Calculations with r2SCAN in Quantum ESPRESSO provide the band gaps of 7 crystals of space group P4/nmm, which are given in the table below. All structures were first relaxed with PBE+D3(BJ), and the calculations were then performed on them. The mean atomic mass follows from the formula and is therefore not a calculated result.

| crystal | mean atomic mass (u) | band gap (eV) |
|---|---|---|
| WS3 | 70 | 0.000 |
| AgI | 117 | 1.628 |
| SrHBr | 56 | 4.208 |
| SrHI | 72 | 3.756 |
| CuBr | 72 | 1.383 |
| LiHO | 8 | 4.906 |
| SrHCl | 41 | 4.522 |

In general, a larger band gap goes together with a lower mean atomic mass. AgI and WS3 form an exception: with band gap values of 1.628 eV and 0.000 eV, the mean atomic mass of AgI (117 u) is higher than that of WS3 (70 u). The largest band gap is found for LiHO and the smallest for WS3. A mean band gap of 4.348 eV is found for the 4 crystals that contain hydrogen, compared with 1.004 eV for the rest.